Computed volume per atom, minimum direct gap and density for a set of crystals that contain boron

For each of 9 crystals that contain boron, the workflow calculated the volume per atom, minimum direct gap and density with r2SCAN+rVV10, using the unnamed code. The results are collected in the following table. It should be kept in mind that these results do not show whether the crystals can all be made, as some are purely theoretical.

| crystal | structure | volume per atom (Å³) | minimum direct gap (eV) | density (g/cm³) |
|---|---|---|---|---|
| AlGaBN3 | P3m1 | 9.2 | 3.81 | 4.485 |
| InB3N4 | Imm2 | 11.1 | 0.68 | 3.807 |
| Sc4InBN6 | P3m1 | 13.3 | 1.12 | 4.053 |
| BAs | zinc blende | 13.6 | 3.44 | 5.230 |
| InB2PN2 | Amm2 | 13.8 | 0.86 | 3.912 |
| BP | P-6m2 | 16.4 | 0.96 | 2.117 |
| BP | R3m | 16.5 | 1.03 | 2.109 |
| Ga3B2As5 | R3m | 18.9 | 0.30 | 5.328 |
| Sc4InBAs6 | P3m1 | 24.3 | 0.26 | 4.305 |

As a broad tendency, the crystals with a larger minimum direct gap are the ones with a smaller volume per atom, though not in every case. One exception is BP (R3m) compared with InB3N4. Although the minimum direct gap of BP (R3m) is larger, at 1.03 eV against 0.68 eV, its volume per atom of 16.5 Å³ is larger than the 11.1 Å³ of InB3N4.